## Crystals of space group I-4m2, mean nearest-neighbour distance, minimum optical phonon frequency and maximum zone-centre phonon frequency without LO shift

Below are the mean nearest-neighbour distance, minimum optical phonon frequency and maximum zone-centre phonon frequency without LO shift of 11 crystals of space group I-4m2. All values were calculated with PBEsol, using the unnamed plane-wave code.

| crystal | mean nearest-neighbour distance (Å) | min. optical phonon at Γ (cm⁻¹) | max. phonon at Γ, no LO shift (cm⁻¹) |
|---|---|---|---|
| AlCuPt2 | 2.647 | 116 | 238.2 |
| MgHg4Te5 | 2.809 | 19 | 256.9 |
| ZnHg4S5 | 2.482 | 21 | 281.3 |
| ZrTi2WGe4 | 2.557 | 36 | 309.1 |
| Si2Ge3Pb | 2.469 | 41 | 368.3 |
| Si2Ge3Sn | 2.451 | 60 | 380.5 |
| Al2CuAsS2 | 2.314 | 75 | 446.7 |
| ZrHfW2N4 | 2.173 | -195 | 592.5 |
| TiWO4 | 1.950 | 162 | 640.7 |
| YGa2InN4 | 2.063 | -247 | 641.7 |
| Hf2WSiO8 | 1.817 | -85 | 930.8 |

Crystals with a larger mean nearest-neighbour distance mostly have a lower maximum zone-centre phonon frequency without LO shift. Compare MgHg4Te5 with AlCuPt2: the mean nearest-neighbour distance is 2.809 Å and 2.647 Å, so MgHg4Te5 has the larger mean nearest-neighbour distance. The maximum zone-centre phonon frequency without LO shift of MgHg4Te5 (256.9 cm⁻¹) is nevertheless higher than that of AlCuPt2 (238.2 cm⁻¹). Imaginary phonon frequencies are listed in the table as negative numbers. Where one occurs, the structure is unstable in the given form. It should be kept in mind that these calculations do not decide whether all of the crystals can be made, and that some exist only on paper.